# Band gap, effective hole mass and effective electron mass of single layers

Using WC as implemented in FLEUR, we obtain the band gap, effective hole mass and effective electron mass of 8 single layers, shown in the table. The structures come from a prior relaxation with PBEsol.

| crystal | band gap (eV) | hole mass (mₑ) | electron mass (mₑ) |
|---|---|---|---|
| SrBiS2F | 0.79 | 0.101 | 0.1 |
| HfSe2 | 0.42 | 0.164 | 0.3 |
| Sc2Te2Se | 0.56 | 0.174 | 0.5 |
| HfS2 | 1.09 | 0.237 | 0.4 |
| ScSbSe3 | 1.09 | 0.377 | 0.2 |
| PbTe | 0.69 | 0.436 | 0.1 |
| ScSbS3 | 1.34 | 0.463 | 0.3 |
| HfO2 | 4.91 | 1.637 | 1.4 |

With 1.637 mₑ, HfO2 tops the table in effective hole mass, and SrBiS2F comes last with 0.101 mₑ. The effective hole mass and the band gap follow a common tendency, with a larger effective hole mass generally going with a larger band gap. The tendency does not hold for Sc2Te2Se and SrBiS2F. With an effective hole mass of 0.174 mₑ, Sc2Te2Se exceeds SrBiS2F (0.101 mₑ) in this respect, but its band gap of 0.56 eV is smaller than that of SrBiS2F, which is 0.79 eV.